Listed below are the gap between filled and empty levels, maximum atomic spin moment and distance to the site's neighbours of 10 point defects in crystals that contain magnesium. None of the values is taken from experiment: each was calculated with PBEsol, with the unnamed code used for the runs.

| crystal | crystal structure | defect | gap between filled and empty levels (eV) | max. spin moment of an atom (μB) | mean distance to neighbours (Å) |
|---|---|---|---|---|---|
| MgGa2SiN4 | I-42m | Cd-doped, cell of 40 atoms | 0.05 | 0.1 | 2.1675 |
| La2MgGeO6 | R-3 | Bi-doped, cell of 70 atoms | 0.29 | 0.2 | 2.1515 |
| MgScGaSnN4 | Pm | Si-doped, cell of 32 atoms | 0.40 | 0.2 | 2.5055 |
| MgS | P6_3mc | P-doped, cell of 48 atoms | 0.00 | 0.4 | 2.5239 |
| Mg2InSbN4 | Pmn2_1 | Cu-doped, cell of 32 atoms | 0.00 | 0.5 | 2.0329 |
| Mg2SiO4 | P-3m1 | 3.12% N | 0.74 | 0.5 | 1.7372 |
| MgZn4Cd3O8 | Cm | 25% Cu | 0.00 | 0.6 | 1.9894 |
| Mg2ZnCd3O6 | Cm | Ni-doped, cell of 24 atoms | 0.00 | 1.4 | 1.9371 |
| MgVO2 | C2/m | Y-doped, cell of 32 atoms | 0.00 | 2.1 | 2.2498 |
| MgTe | wurtzite | Co-doped, cell of 48 atoms | 0.85 | 2.2 | 2.5684 |

For the crystals listed here, the distance to the site's neighbours cannot be predicted from the gap between filled and empty levels in any clear way.